**Crystals with the wurtzite structure: band gaps**

The table lists the band gaps of 8 crystals with the wurtzite structure, calculated with LDA in SIESTA 5.4.2. The structures were relaxed beforehand with r2SCAN. The formula alone fixes the mean atomic mass, so it is not a result of the calculations.

| crystal | band gap (eV) | mean atomic mass (u) |
|---|---|---|
| HgS | 0.000 | 116.3 |
| GaSb | 0.000 | 95.7 |
| InN | 0.000 | 64.4 |
| AlAs | 1.706 | 51.0 |
| SiGe | 0.444 | 50.4 |
| GaP | 1.246 | 50.3 |
| ZnS | 2.278 | 48.7 |
| AlN | 4.442 | 20.5 |

Band gap and mean atomic mass tend to move in opposite directions, a larger band gap mostly paired with a lower mean atomic mass. One exception is AlAs. Its band gap is larger than that of SiGe, 1.706 eV against 0.444 eV, but its mean atomic mass is higher, 51.0 u against 50.4 u.